Volume per atom and formation energy of crystals of space group I-4m2

We begin with a table of 13 crystals of space group I-4m2 and their volume per atom and formation energy. The values come from calculations with PBEsol, carried out in VASP 6.6.1. The column with the mean atomic mass is not calculated. Its values follow from the formula of each crystal. It should be kept in mind that these calculations say nothing about whether every crystal here can be made. Some are known only as calculated structures.

| crystal | volume per atom (Å³) | formation energy (eV/atom) | mean atomic mass (u) |
|---|---|---|---|
| NbSi2C3 | 11.6 | 0.09 | 30.85 |
| CaLiGaP2 | 18.0 | −0.73 | 35.74 |
| Si9Sn | 21.3 | 0.06 | 37.15 |
| TaAlO4 | 11.5 | −2.96 | 45.32 |
| YInMoSiS8 | 23.6 | −0.66 | 48.69 |
| Zn3Cd2O5 | 13.5 | −1.28 | 50.10 |
| HfCoNiSi2 | 13.1 | −0.81 | 70.46 |
| TlFeNiS2 | 17.3 | −0.41 | 76.61 |
| GaIn4As4N | 24.1 | −0.08 | 84.27 |
| EuLuV2Se8 | 27.0 | −0.88 | 88.38 |
| Ge4Pb | 26.1 | 0.16 | 99.54 |
| CdHg4S5 | 25.4 | −0.26 | 107.51 |
| CdPbSeS | 24.2 | −0.48 | 107.66 |

- Crystals with a larger volume per atom tend to have a higher mean atomic mass as well.
- An exception is Si9Sn. Its volume per atom (21.3 Å³) is larger than that of HfCoNiSi2 (13.1 Å³), while its mean atomic mass (37.15 u) is lower than that of HfCoNiSi2 (70.46 u).
- The volume per atom ranges from 11.5 Å³ for TaAlO4 to 27.0 Å³ for EuLuV2Se8.